Films that contain silicon: minimum direct gap and ionisation energy

Here are 13 films that contain silicon with their minimum direct gap and ionisation energy. The values were calculated with HSE06@PBE, using GPAW. For the crystal structures, a relaxation with another method, PBEsol, was done first.

```
crystal               crystal structure                              film  minimum direct gap (eV)  ionisation energy (eV)
Si3GeO8(010)                       Immm                             9.0 Å                    5.012                   9.137
ZrSiC2(10-10)                    P6_3mc                             8.6 Å                    1.002                   3.444
Si3N4(0001)                      P6_3/m                             4.4 Å                    2.826                   6.737
Si3GeSn2(100)                      Imm2                   6.2 Å, H-capped                    1.675                   4.950
SiGe(0001)                         R-3m                  12.8 Å, H-capped                    1.790                   4.896
SrSiN2(010)                      P2_1/c                             3.6 Å                    2.568                   4.041
LaNbSi2O8(100)                    I-4m2                             3.4 Å                    3.489                   7.938
Si2Ge(11-20)                       P3m1                   3.9 Å, H-capped                    2.841                   5.443
Si2Ge2H(010)                          –  13 Å, H-capped, H at the surface                    1.264                   4.671
Si5Ge2C3(100)                        C2                            15.3 Å                    0.915                   4.941
In2Si2O7(110)                      C2/m                            10.4 Å                    4.353                   8.681
SiGeN2O(001)                       P2_1                             4.8 Å                    4.200                   7.422
Zn5Si5Te2C5S3(11-20)                  –            8 Å, Te at the surface                    1.470                   4.999
```

There is a tendency for a larger minimum direct gap to go with a higher ionisation energy. It is a tendency, not a strict rule. The tendency does not hold for SrSiN2(010) and Si5Ge2C3(100). Although SrSiN2(010) has a larger minimum direct gap (2.568 eV against 0.915 eV), its ionisation energy (4.041 eV) is lower than that of Si5Ge2C3(100) (4.941 eV). The minimum direct gap is largest for Si3GeO8(010) (5.012 eV) and smallest for Si5Ge2C3(100) (0.915 eV). If you separate out the 4 crystals that contain oxygen, their mean minimum direct gap is 4.263 eV, compared with 1.817 eV for the rest.